### Crystals that contain antimony: minimum direct gaps

Calculations with G0W0@LDA in ABINIT 10.8.3 give the minimum direct gaps of the 7 crystals that contain antimony listed in the table below. Before these calculations were made, the structures were relaxed with LDA, a different method. Unlike the other columns, the mean atomic mass is not calculated but follows from the formula alone.

```json
[
  {"crystal": "AlSb (zinc blende)", "mean atomic mass (u)": 74, "minimum direct gap (eV)": 2.200},
  {"crystal": "K3Sb (Fm-3m)", "mean atomic mass (u)": 60, "minimum direct gap (eV)": 1.794},
  {"crystal": "CuSbBr4 (P2/m)", "mean atomic mass (u)": 84, "minimum direct gap (eV)": 1.446},
  {"crystal": "InAlSb2 (P-4m2)", "mean atomic mass (u)": 96, "minimum direct gap (eV)": 1.278},
  {"crystal": "Al2InSb3 (P3m1)", "mean atomic mass (u)": 89, "minimum direct gap (eV)": 1.181},
  {"crystal": "CuSbI4 (P2/m)", "mean atomic mass (u)": 115, "minimum direct gap (eV)": 0.985},
  {"crystal": "GaAlSb2 (P3m1)", "mean atomic mass (u)": 85, "minimum direct gap (eV)": 0.693}
]
```

On the whole, the mean atomic mass is lower where the minimum direct gap is larger. This is a tendency, not a strict law. InAlSb2 is an exception: its minimum direct gap is larger than that of GaAlSb2 (1.278 eV against 0.693 eV), yet its mean atomic mass is higher, 96 u against 85 u. The minimum direct gap spans a range from 0.693 eV for GaAlSb2 up to 2.200 eV for AlSb.